Crystals of two elements: transverse speed of sound and shear modulus

Below are the transverse speed of sound and shear modulus of 13 crystals of two elements. They come from MACE-MPA-0+D3(BJ) calculations in MACE. The column for mean atomic mass is derived from the formula rather than calculated.

| crystal | structure | mean atomic mass (u) | transverse speed of sound (km/s) | shear modulus (GPa) |
|---|---|---|---|---|
| AlN | wurtzite | 20.5 | 5.75 | 107.96 |
| B2S3 | P3_121 | 23.6 | 2.98 | 19.43 |
| ZnTe | P6_222 | 96.5 | 2.06 | 26.80 |
| CdTe | zinc blende | 120.0 | 1.36 | 10.53 |
| CaS | rock salt | 36.1 | 3.93 | 41.12 |
| OsAs2 | Pnnm | 113.4 | 3.51 | 138.54 |
| HfO2 | P2_1/c | 70.2 | 2.98 | 89.67 |
| MgSe | wurtzite | 51.6 | 2.23 | 16.34 |
| SiO2 | P3_121 | 20.0 | 4.02 | 42.59 |
| RuAs2 | Pnnm | 83.6 | 3.69 | 113.76 |
| Sn3N4 | P6_3/m | 58.9 | 2.49 | 36.16 |
| BaS | rock salt | 84.7 | 2.49 | 26.63 |
| NbAs | I4_1md | 83.9 | 3.61 | 107.02 |

Crystals with a higher shear modulus tend to have a higher transverse speed of sound. OsAs2 and SiO2 go against this trend. The shear modulus of OsAs2 is higher (138.54 GPa against 42.59 GPa). Yet its transverse speed of sound is lower: 3.51 km/s against 4.02 km/s. OsAs2 has the highest shear modulus, 138.54 GPa. CdTe has the lowest shear modulus, 10.53 GPa. The 3 crystals that contain arsenic have a mean shear modulus of 119.77 GPa. The others have a mean of 41.72 GPa. The shear modulus of AlN (107.96 GPa) is close to that of NbAs (107.02 GPa). The transverse speed of sound, however, is 5.75 km/s for AlN and 3.61 km/s for NbAs.